### Data for crystals that contain cadmium: calculated band gaps

Listed here are 9 crystals that contain cadmium with their band gaps. These are calculated values, obtained with revTPSS in VASP 6.6.1, not measurements. Before these calculations, the structures had been relaxed with another method, r2SCAN. The mean atomic mass listed here follows from the formula alone and is not an output of the calculations.

\begin{tabular}{lrr}
\hline
crystal & band gap (eV) & mean atomic mass (u) \\
\hline
CdSnSb2 (Amm2) & 0.000 & 119 \\
CdTe (rock salt) & 0.000 & 120 \\
BaCd2Sb2 (P-3m1) & 0.000 & 121 \\
HgCdTe2 (R3m) & 0.000 & 142 \\
Cd3HgSe4 (Pc) & 0.365 & 107 \\
MgCdS2 (P4/mmm) & 0.437 & 50 \\
Cd2TeSe (I-42d) & 0.757 & 108 \\
ZnCdTeSe (R3m) & 0.887 & 96 \\
CdSnO3 (Pnma) & 0.973 & 56 \\
\hline
\end{tabular}

The mean atomic mass hardly differs between Cd3HgSe4 and Cd2TeSe, at 107 u and 108 u. Their band gaps, 0.365 eV and 0.757 eV, differ clearly. The mean atomic mass and the band gap tend to run in opposite directions here. Where the mean atomic mass is higher, the band gap is mostly smaller. Compare ZnCdTeSe with MgCdS2: the mean atomic mass of ZnCdTeSe is higher (96 u against 50 u), while its band gap is larger (0.887 eV against 0.437 eV). This runs against the tendency. The 3 crystals that contain selenium have a mean band gap of 0.670 eV. For the others the mean is 0.235 eV.